# Band gaps across crystals of space group R3m that contain sulfur

We ran HSE06 in VASP on 17 crystals of space group R3m that contain sulfur. What came out is the band gaps you see in the table. We didn't relax the structures in this step. They'd been relaxed with PBEsol before. The mean atomic mass is just the formula, worked out. No calculation needed.

```
crystal,mean atomic mass (u),band gap (eV)
MgS,28.2,4.6
CsS3F,49.6,3.0
CsS3Cl,52.9,2.9
CsS3Br,61.8,2.6
CsS3I,71.2,2.5
ScAgS2,54.2,2.1
MgCdTeS,74.1,1.6
MgZnSeS,50.2,1.5
MgGeSeS,52.0,1.4
Zn2TeS,72.6,1.3
ScCdSbS,77.8,1.1
Zn3Pb2SeS4,81.8,1.0
Cd3Hg2SeS4,94.6,0.8
Ge4SnTe4S,95.2,0.7
Ge2TeS,76.2,0.6
In2CS,68.4,0.4
InCdSbS,95.3,0.3
```

Which crystal has the largest band gap? That's MgS, at 4.6 eV. The smallest belongs to InCdSbS, at 0.3 eV. Put the mean atomic mass next to the band gap. Mostly, when one goes up, the other goes down. The trend isn't perfect. Compare ScCdSbS with In2CS. Mean atomic mass: 77.8 u and 68.4 u. Band gap: 1.1 eV and 0.4 eV. So ScCdSbS has the higher mean atomic mass, but its band gap is larger. Put CsS3Br and MgZnSeS side by side as well. Mean atomic mass: 61.8 u for CsS3Br, 50.2 u for MgZnSeS. So CsS3Br is the one with the higher mean atomic mass. Band gap: 2.6 eV for CsS3Br, 1.5 eV for MgZnSeS. Here the band gap of CsS3Br is the larger one. Here's a series where just one element moves down its group: CsS3F 3.0 eV, CsS3Cl 2.9 eV, CsS3Br 2.6 eV, CsS3I 2.5 eV. Each step lowers the band gap. Mean band gap: 2.8 eV for the 4 crystals that contain caesium, 1.3 eV for the others.